This table gives distance to the site's neighbours and maximum atomic spin moment for 7 point defects in crystals that contain tantalum. The values are not measured. They were calculated with rev-vdW-DF2, using VASP 6.6.1.

```
crystal	crystal structure	defect	mean distance to neighbours (Å)	max. spin moment of an atom (μB)
TaWS4	P-6m2	V-doped, cell of 24 atoms	2.39	0.547
TaCrS4	P-6m2	Sn-doped, cell of 24 atoms	2.55	1.458
Ti2TaMoSe8	Pmm2	Mn-doped, cell of 24 atoms	2.50	2.648
TaMoTe4	P-6m2	Fe-doped, cell of 24 atoms	2.65	1.612
TaPtSe4	P-3m1	Fe-doped, cell of 24 atoms	2.40	1.413
TaW3Se8	P-6m2	Fe-doped, cell of 36 atoms	2.46	1.319
ZrTaTe4	P-3m1	Cr-doped, cell of 24 atoms	2.75	2.721
```

Crystals with a larger distance to the site's neighbours mostly have a larger maximum atomic spin moment as well. This is a tendency, not a strict rule. Sn-doped TaCrS4 and Mn-doped Ti2TaMoSe8 do not follow this tendency. Sn-doped TaCrS4 has the larger distance to the site's neighbours (2.55 Å against 2.50 Å), but its maximum atomic spin moment is smaller (1.458 μB against 2.648 μB). The mean distance to the site's neighbours is 2.45 Å for the 3 crystals that contain selenium and 2.58 Å for the crystals that do not.